Data on formation energy, density and volume per atom for crystals that contain hafnium

This table gives the formation energy, density and volume per atom of 14 crystals that contain hafnium. Every value was computed with PET-OMat-S using UPET.

| crystal | formation energy (eV/atom) | density (g/cm³) | volume per atom (Å³) |
|---|---|---|---|
| HfZnBi (Pmmn) | 0.022 | 10.173 | 24.6 |
| Zr2HfAlN (Cmcm) | −1.002 | 7.705 | 17.3 |
| Hf2W2N5 (C2/m) | −1.003 | 12.729 | 11.5 |
| Hf4CN2 (I-4m2) | −1.372 | 13.185 | 13.6 |
| HfNb3N4 (C2/c) | −1.252 | 9.594 | 11.1 |
| MgHfAg2Se4 (P-3m1) | −0.635 | 5.994 | 25.4 |
| HfTiNbVN4 (P2/m) | −1.367 | 8.471 | 10.4 |
| Hf2Nb4B4C (C2) | −0.582 | 8.666 | 13.7 |
| Hf3MoN2 (Cc) | −1.102 | 12.647 | 14.4 |
| ZrHf3N4 (C2/m) | −1.816 | 12.035 | 11.8 |
| Hf2Ti3N5 (I4/mmm) | −1.773 | 8.968 | 10.6 |
| Hf2TiCN2 (I4/mmm) | −1.550 | 10.862 | 11.3 |
| HfTa3Si4 (Pm) | −0.533 | 10.969 | 15.8 |
| LaHf3Bi5 (P-62m) | 0.312 | 7.769 | 40.8 |

Crystals with a higher formation energy mostly have a larger volume per atom as well, though not without exceptions. HfTiNbVN4 and ZrHf3N4 run against this tendency: HfTiNbVN4 has the higher formation energy of the two (−1.367 eV/atom against −1.816 eV/atom), yet its volume per atom is smaller (10.4 Å³ against 11.8 Å³). The 9 crystals that contain nitrogen have a mean volume per atom of 12.4 Å³, the others one of 24.1 Å³. LaHf3Bi5 has the largest volume per atom in the table, at 40.8 Å³, and HfTiNbVN4 the smallest, at 10.4 Å³.